For 14 crystals that contain tantalum, we collect here the maximum zone-centre phonon frequency without LO shift and formation energy as obtained from PET-MAD-S 1.6 calculations carried out in UPET.

| crystal | structure | max. phonon at Γ, no LO shift (cm⁻¹) | formation energy (eV/atom) |
|---|---|---|---|
| Ti3TaW4 | Cmmm | 211.73 | −0.031 |
| TaNbBiAs | Cm | 266.14 | −0.155 |
| TaNbAl6 | P-6m2 | 374.39 | −0.236 |
| Ta3V7C6 | P-62m | 626.77 | −0.327 |
| ZrHfTa2Si4 | Pmmm | 371.40 | −0.331 |
| TiTaNb2Si4 | Pmm2 | 419.48 | −0.357 |
| Na4TaSbAs4 | I222 | 259.10 | −0.402 |
| TaNb2C3 | I4/mmm | 559.01 | −0.707 |
| Ta5NbC6 | Pmmm | 584.71 | −0.729 |
| TiTa5C6 | C2/m | 649.58 | −0.808 |
| HfTa3C4 | Pmmm | 638.52 | −0.838 |
| TaNbP2 | P-6m2 | 413.39 | −1.068 |
| HfTa2NbN4 | Cmmm | 547.54 | −1.263 |
| ZrTaN2 | P-6 | 708.52 | −1.505 |

In terms of maximum zone-centre phonon frequency without LO shift, the table spans from Ti3TaW4, at 211.73 cm⁻¹, up to ZrTaN2, at 708.52 cm⁻¹. The maximum zone-centre phonon frequency without LO shift and the formation energy broadly move in opposite directions: where the maximum zone-centre phonon frequency without LO shift is higher, the formation energy is usually lower. Among the departures from this tendency is Ta3V7C6. Its maximum zone-centre phonon frequency without LO shift of 626.77 cm⁻¹ exceeds the 413.39 cm⁻¹ of TaNbP2, whereas its formation energy (−0.327 eV/atom) is higher than the −1.068 eV/atom found for TaNbP2. Although the maximum zone-centre phonon frequency without LO shift of TiTaNb2Si4 (419.48 cm⁻¹) is close to that of TaNbP2 (413.39 cm⁻¹), the formation energy is quite different: −0.357 eV/atom for TiTaNb2Si4 against −1.068 eV/atom for TaNbP2.